### Values of volume per atom, bulk modulus, shear modulus and maximum zone-centre phonon frequency without LO shift for crystals of four elements

Calculations with PET-OMat-S, performed in UPET 0.3.1, provide the volume per atom, bulk modulus, shear modulus and maximum zone-centre phonon frequency without LO shift of the 15 crystals of four elements shown below.

\begin{tabular}{lrrrrr}
\hline
crystal & structure & volume per atom (Å³) & bulk modulus (GPa) & shear modulus (GPa) & max. phonon at Γ, no LO shift (cm⁻¹) \\
\hline
TiNb2MoN4 & P2/m & 10.6 & 292.3 & 168.0 & 592.7 \\
Hf2NbCN2 & P-3m1 & 11.7 & 255.2 & 152.4 & 621.6 \\
HfTa4NbC4 & C2/m & 13.2 & 238.5 & 131.0 & 668.4 \\
Si3Ge2SnN8 & C2 & 11.3 & 200.4 & 104.9 & 921.7 \\
CoNi2PtB4 & Pm & 8.7 & 268.0 & 91.8 & 705.9 \\
HfW3Si3Ge & Pm & 15.3 & 196.5 & 90.6 & 450.0 \\
Mn2FeSiC & P4/mmm & 10.3 & 219.3 & 87.8 & 710.6 \\
Zr3HfAl2C2 & P3m1 & 17.2 & 122.3 & 86.3 & 576.8 \\
Al4GaInSb6 & P3m1 & 31.2 & 45.0 & 25.5 & 315.8 \\
Ge2SnPb3C2 & P3m1 & 25.3 & 48.8 & 25.0 & 448.7 \\
Mn4AlCuSe8 & F-43m & 21.4 & 65.5 & 21.2 & 320.5 \\
AlCuBrN & R3m & 17.2 & 43.7 & 18.0 & 764.7 \\
Mg2Zn5CdTe8 & R3m & 31.6 & 39.0 & 17.0 & 272.9 \\
MgCd2Se2S & Cmc2\_1 & 27.5 & 47.2 & 16.0 & 325.7 \\
YMgAuSn & F-43m & 22.9 & 66.3 & 14.6 & 179.6 \\
\hline
\end{tabular}

At 31.6 Å³, Mg2Zn5CdTe8 has the largest volume per atom in the table, and CoNi2PtB4, at 8.7 Å³, has the smallest. There is a general tendency for the bulk modulus to be lower when the volume per atom is larger. The tendency does not hold for Ge2SnPb3C2 and AlCuBrN: Ge2SnPb3C2 has the larger volume per atom of the two, 25.3 Å³ against 17.2 Å³, but its bulk modulus, 48.8 GPa, is higher than that of AlCuBrN, 43.7 GPa. For the 3 crystals that contain magnesium, the mean volume per atom comes to 27.3 Å³, whereas the other crystals average 16.1 Å³.